# Band gap and c-axis lattice thermal conductivity at 300 K of crystals that contain cadmium

The table holds 16 crystals that contain cadmium with their band gap and c-axis lattice thermal conductivity at 300 K, all calculated with PBEsol using the unnamed plane-wave code.

```
crystal,structure,band gap (eV),c-axis lattice thermal conductivity at 300 K (W/(m K))
ZnCd5Te6,P3m1,0.6,3.9
ZnCd3S4,P3m1,1.2,8.1
ZnCd2Se3,P3m1,0.6,5.2
MgCd3Te2Se2,P3m1,0.5,3.5
Cd3Hg2Te5,R3m,0.0,1.6
Cd4Te3Se,P-4m2,0.5,4.4
CdSe,wurtzite,0.5,8.3
ZnCd5Se6,P3m1,0.5,4.6
ZnCd2S3,P3m1,1.2,9.0
CdZnS2,P3m1,1.2,5.4
CdZnS2,P-4m2,1.4,13.9
ZnCd2Te3,P3m1,0.7,4.7
Cd3HgS4,P3m1,0.5,2.4
HgCdTe2,P3m1,0.0,1.9
Cd2TeS,P-4m2,0.4,3.9
CdGeP2,I-42d,0.8,13.8
```

The c-axis lattice thermal conductivity at 300 K runs from 1.6 W/(m K) for Cd3Hg2Te5 up to 13.9 W/(m K) for CdZnS2 (P-4m2). The band gap and the c-axis lattice thermal conductivity at 300 K tend to rise together in this table, although a few rows break the pattern.

Compare ZnCd2Te3 and CdSe. The band gap of ZnCd2Te3 is larger (0.7 eV against 0.5 eV), and still its c-axis lattice thermal conductivity at 300 K is lower (4.7 W/(m K) against 8.3 W/(m K)). Taking only the 3 crystals that contain mercury, I get a mean c-axis lattice thermal conductivity at 300 K of 2.0 W/(m K). The others give 6.8 W/(m K).